### Calculated band gap and Young's modulus of crystals that contain arsenic

Listed here are 8 crystals that contain arsenic with their band gap and Young's modulus. The values were calculated with PBEsol, using GPAW.

| crystal | structure | band gap (eV) | Young's modulus (GPa) |
|---|---|---|---|
| TaNbAsP | Imm2 | 0.000 | 278.53 |
| Al2GaSbAs2 | I-4m2 | 0.915 | 89.86 |
| Al4Sb2AsP | I-4 | 1.085 | 88.84 |
| InAs | Pa-3 | 0.000 | 70.28 |
| MgSnAs2 | I-42d | 0.478 | 56.67 |
| Ba3As2S8 | P-3m1 | 0.820 | 45.09 |
| CsBa2AsBr2 | P-6m2 | 1.054 | 28.78 |
| K4HgAs2 | R-3m | 0.756 | 20.86 |

Across the table, the band gap does not follow the Young's modulus in any evident way.